Using VASP with PBEsol, we computed the gap between filled and empty levels, maximum shift of a host atom and maximum atomic spin moment of 9 point defects in crystals that contain oxygen. The table gives the values.

| crystal | crystal structure | defect | gap between filled and empty levels (eV) | max. shift of a host atom (Å) | max. spin moment of an atom (μB) |
|---|---|---|---|---|---|
| CeO2 | fluorite | Ce vacancy, cell of 23 atoms | 0.000 | 0.1 | 0.4 |
| LiTaGeO5 | C2/c | Ta-on-Ge antisite, cell of 32 atoms | 0.000 | 0.1 | 0.3 |
| Mg4Zn3O7 | Cm | Zn vacancy (site 3 of 3), cell of 27 atoms | 0.000 | 0.2 | 0.2 |
| Na2AlCoO4 | C2/m | Co vacancy, cell of 31 atoms | 0.000 | 0.2 | 0.8 |
| Zn2Al3InO8 | Cm | Al vacancy (site 3 of 3), cell of 27 atoms | 0.000 | 0.3 | 0.4 |
| BaO2 | Immm | Ba vacancy, −1.6% biaxial strain in the (100) plane, cell of 23 atoms | 0.000 | 0.3 | 0.2 |
| CsBe2BO3F2 | R32 | Cs interstitial, cell of 37 atoms | 1.216 | 0.6 | 0.2 |
| SiO2 | C2 | Si vacancy (site 1 of 2), cell of 35 atoms | 0.498 | 0.9 | 0.6 |
| LaSc2BiO6 | R3 | Bi interstitial, cell of 31 atoms | 0.277 | 2.2 | 0.3 |

As a tendency, a larger maximum shift of a host atom went with a larger gap between filled and empty levels in this table. The trend did not hold for the Bi interstitial in LaSc2BiO6 and the Cs interstitial in CsBe2BO3F2: the Bi interstitial in LaSc2BiO6 had the larger maximum shift of a host atom (2.2 Å, against 0.6 Å for the Cs interstitial in CsBe2BO3F2), but its gap between filled and empty levels, 0.277 eV, was smaller than that of the Cs interstitial in CsBe2BO3F2, 1.216 eV.